# A table of maximum atomic spin moment, volume per atom and formation energy for crystals of space group I-42m

Using VASP with PBE, we calculated the maximum atomic spin moment, volume per atom and formation energy of 11 crystals of space group I-42m. The results are tabulated here. Unlike the other columns, the mean atomic mass comes from the formula alone.

| crystal | max. spin moment of an atom (μB) | volume per atom (Å³) | mean atomic mass (u) | formation energy (eV/atom) |
|---|---|---|---|---|
| VMo2As | 0.00 | 15.01 | 79.4 | -0.178 |
| Ni9Si4B2 | 0.00 | 10.36 | 44.1 | -0.464 |
| Cu2HgSnO4 | 0.06 | 14.71 | 63.8 | -0.633 |
| LaSc2TiO6 | 0.82 | 12.40 | 37.3 | -3.076 |
| Cr8PdGe2Sb4 | 1.53 | 15.72 | 77.0 | 0.174 |
| Mn8PdSi2Sb4 | 2.52 | 15.39 | 72.6 | -0.108 |
| La3Mn4Pb4 | 2.68 | 25.12 | 133.2 | -0.085 |
| Ca3Mn4Pb4 | 2.73 | 24.83 | 106.3 | -0.013 |
| Ga2FeSe4 | 3.23 | 24.94 | 73.0 | -0.448 |
| LuMg12Mn4Al12 | 3.47 | 18.65 | 34.8 | 0.011 |
| MnCu2SnS4 | 4.11 | 20.68 | 53.6 | -0.411 |

In general, maximum atomic spin moment and volume per atom rise together in this set. An exception is LuMg12Mn4Al12, whose maximum atomic spin moment of 3.47 μB exceeds that of La3Mn4Pb4 (2.68 μB), yet whose volume per atom (18.65 Å³) is smaller than that of La3Mn4Pb4 (25.12 Å³). The trend is also broken by LaSc2TiO6, whose maximum atomic spin moment (0.82 μB) is larger than that of VMo2As (0.00 μB) but whose volume per atom (12.40 Å³) is smaller than the 15.01 Å³ found for VMo2As. The 5 crystals that contain manganese have a mean maximum atomic spin moment of 3.10 μB, the others 0.94 μB.

Compared with measurements, PBE usually gives slightly larger volumes and therefore slightly lower densities.